# Calculated formation energy and maximum atomic spin moment of crystals that contain hafnium

This table gives the formation energy and maximum atomic spin moment for 15 crystals that contain hafnium. The values come from calculations with PBE+U, done in VASP. The mean atomic mass is not a result of the calculations. It follows from the formula.

```
crystal     structure  mean atomic mass (u)  formation energy (eV/atom)  max. spin moment of an atom (μB)
LiHfCoO4         Imma                 44.05                      -2.637                               0.0
BaHfNi2O6        R-3c                 52.92                      -2.299                               1.4
LiHfNiO4         Cmcm                 44.02                      -2.342                               1.6
HfNiAgF7         Cmcm                 47.80                      -3.002                               1.9
Ba2HfCrO6      I4/mmm                 60.11                      -3.183                               2.1
HfCoF6           Cmme                 43.93                      -3.395                               2.8
Ca2HfMnO6       Fm-3m                 40.96                      -3.099                               3.0
BaHfCo2O6        R-3c                 52.97                      -2.420                               3.0
Sr2HfMnO6       Fm-3m                 50.47                      -3.159                               3.0
HfMnPb2O6        P4mm                 74.38                      -2.297                               3.3
K2HfMn3F12       R-3m                 36.08                      -3.312                               4.7
NaHfMnF7         Cmcm                 38.94                      -3.581                               4.7
RbHfMnF7         Cmcm                 45.19                      -3.661                               4.7
Hf2MnAgF11       C2/m                 48.58                      -3.573                               4.7
Eu2HfTiO6       Fm-3m                 62.63                      -3.638                               6.7
```

As a tendency, the formation energy is lower in crystals whose maximum atomic spin moment is larger. This does not hold for every pair. HfMnPb2O6 does not fit the pattern when set beside HfNiAgF7. Its maximum atomic spin moment is larger (3.3 μB against 1.9 μB). Its formation energy is higher (-2.297 eV/atom against -3.002 eV/atom). Likewise, BaHfCo2O6 has a larger maximum atomic spin moment than Ba2HfCrO6 (3.0 μB and 2.1 μB). Its formation energy does not follow. It is higher, with -2.420 eV/atom for BaHfCo2O6 and -3.183 eV/atom for Ba2HfCrO6. If only the 3 crystals that contain nickel are counted, the mean maximum atomic spin moment is 1.6 μB. The other crystals give a mean of 3.6 μB.